**Calculated values for crystals that contain germanium: effective electron mass, band gap and effective hole mass**

Collected below are the effective electron mass, band gap and effective hole mass of 10 crystals that contain germanium, obtained from GLLB-SC calculations carried out with GPAW 26.7.0. The crystal structures had been relaxed beforehand with PBEsol. The column for mean atomic mass stands apart from the others, being derived from the formula rather than calculated.

```
crystal                mean atomic mass (u)  electron mass (mₑ)  band gap (eV)  hole mass (mₑ)
Ge3SnSe8 (P-4)                         80.7               0.522           2.48            0.46
Si4GeSn (Imm2)                         50.6               0.295           0.62            0.18
SrAlGeH (P3m1)                         47.1               0.252           1.55            1.47
Ge5Te2Se2S (Cm)                        80.8               0.143           0.53            0.08
GeSeS (C2)                             61.2               0.654           2.94            0.62
SiGeSn2Se4S4 (C2)                      65.2               0.348           2.99            0.77
TiPtGe (half-Heusler)                 105.2               0.546           1.47            0.62
Si3GeSn2N8 (R3m)                       36.2               0.243           2.77            1.57
Si3GeO8 (C2)                           23.7               0.679           8.30            2.89
Si3GeSn2 (I-4m2)                       65.7               0.105           0.57            0.12
```

The largest effective electron mass in the table, 0.679 mₑ, belongs to Si3GeO8, whereas Si3GeSn2 has the smallest, 0.105 mₑ. The table shows a general tendency for the effective electron mass to rise with the band gap, even if individual crystals depart from it. Counter to this trend, the band gap of Si3GeSn2N8 (2.77 eV) is larger than that of TiPtGe (1.47 eV), and yet the effective electron mass of Si3GeSn2N8 (0.243 mₑ) is smaller than that of TiPtGe (0.546 mₑ). The crystals GeSeS and SiGeSn2Se4S4 have nearly the same band gap (2.94 eV and 2.99 eV), yet they differ clearly in effective electron mass, with 0.654 mₑ and 0.348 mₑ. These results do not settle whether every crystal in the list can be made, and some of them have been described only on paper.